**Mean nearest-neighbour distance, density and formation energy: results for crystals of space group Cm**

This table covers 11 crystals of space group Cm. Listed are mean nearest-neighbour distance, density and formation energy, calculated at the LDA level with CP2K 2026.2. The mean atomic mass column is derived from the formula and was not calculated.

<table>
<tr><th>crystal</th><th>mean nearest-neighbour distance (Å)</th><th>density (g/cm³)</th><th>formation energy (eV/atom)</th><th>mean atomic mass (u)</th></tr>
<tr><td>In5BiSb4</td><td>2.80</td><td>6.14</td><td>-0.0814</td><td>127.0</td></tr>
<tr><td>AlGa2In3Sb6</td><td>2.69</td><td>5.58</td><td>-0.1197</td><td>103.5</td></tr>
<tr><td>Cd3Hg2Te3S2</td><td>2.63</td><td>6.63</td><td>-0.3409</td><td>118.5</td></tr>
<tr><td>HgCdSe2</td><td>2.62</td><td>7.02</td><td>-0.3584</td><td>117.7</td></tr>
<tr><td>AlGa2InBi3As</td><td>2.60</td><td>6.86</td><td>-0.0389</td><td>122.9</td></tr>
<tr><td>Ge7Sn</td><td>2.44</td><td>5.62</td><td>0.0520</td><td>78.4</td></tr>
<tr><td>GaIn4BAs3P3</td><td>2.31</td><td>5.26</td><td>-0.1306</td><td>71.5</td></tr>
<tr><td>Al2In4P3N3</td><td>2.11</td><td>5.04</td><td>-0.3215</td><td>54.0</td></tr>
<tr><td>AlGa3Sb2N2</td><td>2.10</td><td>5.84</td><td>-0.2496</td><td>63.5</td></tr>
<tr><td>ScInO3</td><td>2.04</td><td>5.63</td><td>-2.7812</td><td>41.6</td></tr>
<tr><td>SiGe2C</td><td>2.00</td><td>4.60</td><td>0.5002</td><td>46.3</td></tr>
</table>

- Density generally follows mean atomic mass: crystals whose mean atomic mass is higher mostly have a higher density.
- An exception: In5BiSb4 has a mean atomic mass of 127.0 u against 117.7 u for HgCdSe2, so the higher value, but a density of 6.14 g/cm³ against 7.02 g/cm³, which is lower.
- In5BiSb4 is less dense than HgCdSe2 despite its heavier atoms. Each atom of In5BiSb4 occupies 34.340 Å³, compared with 27.845 Å³ for HgCdSe2, and that accounts for the difference.
- Another exception: AlGa2In3Sb6 has a higher mean atomic mass than AlGa3Sb2N2 (103.5 u versus 63.5 u), while its density is lower (5.58 g/cm³ versus 5.84 g/cm³).
- The lower density of AlGa2In3Sb6 comes from looser packing, not from lighter atoms. Its volume per atom is 30.804 Å³, compared with 18.030 Å³ for AlGa3Sb2N2, while its atoms are the heavier ones.
- At the top of the density range is HgCdSe2 with 7.02 g/cm³. At the bottom is SiGe2C with 4.60 g/cm³.